We have now completed PBE calculations in VASP for 20 crystals of space group C2, and the table below gives the resulting band gap, volume per atom and density for each of them.

| crystal | band gap (eV) | volume per atom (Å³) | density (g/cm³) |
|---|---|---|---|
| Ta3Nb3C2N4 | 0.0 | 11.8 | 10.588 |
| ZrTaSi2Ge2 | 0.0 | 16.4 | 7.987 |
| ScTaAlGaSi2 | 0.0 | 16.6 | 6.310 |
| HfTaSi2Ge2 | 0.0 | 16.2 | 9.566 |
| Ta2NbSi4Ge2 | 0.0 | 15.2 | 8.620 |
| CoCu2SnSe4 | 0.0 | 23.2 | 5.559 |
| Hf2Ta3WC6 | 0.0 | 11.5 | 13.965 |
| Hg5Te3Se2 | 0.0 | 34.3 | 7.467 |
| TaNbSb2 | 0.0 | 21.4 | 10.033 |
| GaInAs2 | 0.0 | 26.6 | 5.225 |
| TiTaSi2Ge2 | 0.0 | 15.3 | 7.767 |
| In4SeS5 | 0.0 | 23.5 | 4.927 |
| Sc2Ta2Al3GaSi4 | 0.0 | 16.6 | 5.961 |
| HgCdSe2 | 0.4 | 27.0 | 7.248 |
| Si5Ge6Sn | 0.4 | 23.3 | 4.134 |
| Si2SnSe6 | 0.8 | 28.9 | 4.144 |
| Au2AsPO8 | 1.7 | 15.9 | 5.454 |
| MgSc4HfIn2O12 | 2.7 | 14.5 | 4.595 |
| Sc6TaNbO14 | 3.1 | 12.0 | 4.846 |
| YScSi2O7 | 4.6 | 12.5 | 3.654 |

Among these crystals, Hf2Ta3WC6 has the highest density, at 13.965 g/cm³, while YScSi2O7 has the lowest, at 3.654 g/cm³. There is a general tendency for the density to be lower where the band gap is larger, even if not every crystal follows it. The comparison between HgCdSe2 and In4SeS5 runs the other way. Although the band gap of HgCdSe2 is larger, at 0.4 eV against 0.0 eV, its density is higher, at 7.248 g/cm³ against 4.927 g/cm³. Along TiTaSi2Ge2 7.767 g/cm³, ZrTaSi2Ge2 7.987 g/cm³, HfTaSi2Ge2 9.566 g/cm³, where only one element is replaced by the next one down its group, each step brings a rise in the density. It is worth recalling that PBE tends to give band gaps below the measured values.